**Mean nearest-neighbour distance and density in elemental crystals**

The mean nearest-neighbour distance and density of 10 elemental crystals were calculated with PET-MAD-S 1.6, using UPET 0.3.1, and are collected in the table.

```
crystal        mean nearest-neighbour distance (Å)  density (g/cm³)
Ag (hcp)                                    2.9025           10.253
Y (R-3m)                                    3.5753            4.399
Ra (bcc)                                    4.6137            4.965
K (fcc)                                     4.7684            0.847
Pt (P6_3/mmc)                               2.7692           20.951
Ac (fcc)                                    4.0059            8.293
Ta (P6/mmm)                                 2.7211           16.474
Cd (fcc)                                    3.1122            8.758
Au (I4/mmm)                                 2.8816           18.202
Te (P3_221)                                 2.8311            5.801
```

With 20.951 g/cm³, Pt shows the highest density of the crystals listed, whereas K shows the lowest density, 0.847 g/cm³. Across the table, density and mean nearest-neighbour distance tend to run in opposite directions: crystals with a higher density mostly have a smaller mean nearest-neighbour distance. Ag and Te run counter to this trend. The density is 10.253 g/cm³ for Ag and 5.801 g/cm³ for Te, whereas the mean nearest-neighbour distance is 2.9025 Å and 2.8311 Å, so that the mean nearest-neighbour distance of Ag is larger despite its higher density.